# The mean nearest-neighbour distance and density of crystals that contain silver

This section treats 10 crystals that contain silver. The table gives their mean nearest-neighbour distance and density, each computed with PBE in VASP.

```
crystal        structure  mean nearest-neighbour distance (Å)  density (g/cm³)
In2Ag4BrCl5         P3m1                                2.723             3.92
AgS          zinc blende                                2.466             5.03
Li2AgSn          Heusler                                2.827             5.74
AlInAg2O4           C2/m                                2.024             6.58
LiAgPdO2            Imm2                                2.067             6.60
AgSnSe2             R-3m                                2.853             6.77
CuAg7O4             R-3m                                2.025             6.86
AgGeN             P6_3mc                                2.251             7.35
AlCuAg              Imm2                                2.624             7.42
TiAg2PbO4          I-4m2                                2.162             7.73
```

Across the table, the density and the mean nearest-neighbour distance vary without a recognizable pattern. AgSnSe2 shows the largest mean nearest-neighbour distance in the table (2.853 Å), while AlInAg2O4 shows the smallest (2.024 Å).